Mean nearest-neighbour distance, surface energy and work function of films that contain silicon

This table gives calculated values of the mean nearest-neighbour distance, surface energy and work function for 9 films that contain silicon, obtained with PBE in the unnamed code.

```
crystal         crystal structure    film  mean nearest-neighbour distance (Å)  surface energy (J/m²)  work function (eV)
BaSrSi4(110)               C222_1   6.7 Å                                 2.64                    0.8                3.32
TaWSi2Ge2(100)               C2/m   8.2 Å                                 2.61                    1.7                4.32
W2MoSi6(100)                 Fmmm   6.8 Å                                 2.55                    2.2                4.29
NbReSi(10-10)               P-62m  11.9 Å                                 2.52                    2.6                4.47
SiGe2Pb(11-20)               P3m1   4.2 Å                                 2.52                    0.5                4.26
HfVSi4(010)                  Amm2   5.4 Å                                 2.50                    1.8                4.56
RuSi(001)                   P2_13  11.8 Å                                 2.41                    2.1                4.65
CoIrSi2(001)                 P2_1   4.6 Å                                 2.33                    1.5                4.70
NiPdSi2(001)               P2_1/m   5.9 Å                                 2.32                    1.6                4.57
```

BaSrSi4(110) has the largest mean nearest-neighbour distance in the table (2.64 Å). The smallest mean nearest-neighbour distance is found for NiPdSi2(001) (2.32 Å). There is a general tendency for the work function to be smaller where the mean nearest-neighbour distance is larger. The tendency does not hold for TaWSi2Ge2(100) and SiGe2Pb(11-20). The mean nearest-neighbour distance of TaWSi2Ge2(100), 2.61 Å, is larger than that of SiGe2Pb(11-20), 2.52 Å, but its work function, 4.32 eV, is larger than the 4.26 eV of SiGe2Pb(11-20).